**Crystals of space group Cm: formation energy and volume per atom**

The formation energy and volume per atom given here for 14 crystals of space group Cm are calculated values, obtained with PBE+D3(BJ) in SIESTA 5.4.2.

```
crystal,formation energy (eV/atom),volume per atom (Å³)
Ge3Sn8C3,0.69,24.00
Ga3B3Sb4As2,0.15,21.49
Ga3In3Sb4As2,-0.10,30.08
BiSb3Te6,-0.16,32.65
Al3Ga3Sb4As2,-0.16,27.21
Al2Ga2SbAs3,-0.30,24.67
Ga3In3Se4S2,-0.58,25.84
AlGa2In3Se4S2,-0.60,25.84
Al3In3Se4S2,-0.65,25.69
Al2GaSe2S,-0.73,23.79
Mg6Te3Se2S,-1.04,29.19
Mg2Zn2Cd2SO5,-1.53,14.85
CsGeBr2Cl,-1.53,33.25
MgZn3O4,-1.78,12.14
```

With 0.69 eV/atom, the formation energy of Ge3Sn8C3 is the highest in the table. That of MgZn3O4, −1.78 eV/atom, is the lowest. The volume per atom shows no clear dependence on the formation energy among these crystals. The 3 crystals that contain magnesium have a mean formation energy of −1.45 eV/atom, against −0.36 eV/atom for the remaining ones.